This table summarizes calculated values of formation energy, band gap and effective hole mass for 6 crystals of space group P3m1. Each value comes from RPBE, as implemented in VASP.

```json
[
  {"crystal": "AlBSbP", "formation energy (eV/atom)": -0.080, "band gap (eV)": 0.740, "hole mass (mₑ)": 0.25},
  {"crystal": "HfSiC2", "formation energy (eV/atom)": -0.154, "band gap (eV)": 0.772, "hole mass (mₑ)": 0.89},
  {"crystal": "ZrSiC2", "formation energy (eV/atom)": -0.108, "band gap (eV)": 0.687, "hole mass (mₑ)": 0.79},
  {"crystal": "Zn2TeSe", "formation energy (eV/atom)": -0.561, "band gap (eV)": 0.493, "hole mass (mₑ)": 0.21},
  {"crystal": "GaBSbP", "formation energy (eV/atom)": -0.016, "band gap (eV)": 0.672, "hole mass (mₑ)": 0.21},
  {"crystal": "AlBN2", "formation energy (eV/atom)": -0.780, "band gap (eV)": 4.313, "hole mass (mₑ)": 0.79}
]
```

The band gap ranges from 0.493 eV for Zn2TeSe to 4.313 eV for AlBN2. Crystals with a larger effective hole mass tend to have a larger band gap as well. An example of an exception is provided by HfSiC2 and AlBN2. The effective hole mass is larger for HfSiC2 (0.89 mₑ) than for AlBN2 (0.79 mₑ), but the band gap is smaller for HfSiC2, at 0.772 eV against 4.313 eV.